Computed values of estimated Vickers hardness, elastic constant C33 and Debye temperature for crystals of space group I-4

The following table contains calculated estimated Vickers hardness, elastic constant C33 and Debye temperature for 11 crystals of space group I-4. The calculations used GFN1-xTB as implemented in tblite 0.8.0. The mean atomic mass is determined by the formula and requires no calculation.

```
crystal    estimated Vickers hardness (GPa)  C33 (GPa)  mean atomic mass (u)  elastic Debye temperature (K)
Si4SnC5                               18.16      302.9                    29                         783.62
Si9Sn                                  6.56      128.8                    37                         468.65
Al5AsP4                                5.51      101.8                    33                         448.32
Al4GaP5                                5.47       97.2                    33                         447.35
Al5SbP4                                5.12       98.5                    38                         406.75
Al4SbAsP2                              4.75       96.6                    46                         358.60
Si4Ge5Sn                               5.50      112.7                    59                         342.47
Al4GaAs5                               4.26       88.8                    55                         309.57
In5AsP4                                3.38       85.8                    77                         241.55
In5SbP4                                3.07       82.9                    82                         225.40
In4As2PN                               2.72       74.6                    82                         207.71
```

Of the crystals listed, Si4SnC5 has the highest elastic constant C33 (302.9 GPa) and In4As2PN the lowest (74.6 GPa). The table shows a tendency for the elastic constant C33 to rise with the estimated Vickers hardness.

Contrary to this tendency, the elastic constant C33 of Al5AsP4 (101.8 GPa) is lower than that of Si4Ge5Sn (112.7 GPa), even though the estimated Vickers hardness of Al5AsP4 (5.51 GPa) is higher than that of Si4Ge5Sn (5.50 GPa). Averaged over the 3 crystals that contain silicon, the elastic constant C33 is 181.5 GPa. Over the other crystals it is 90.8 GPa.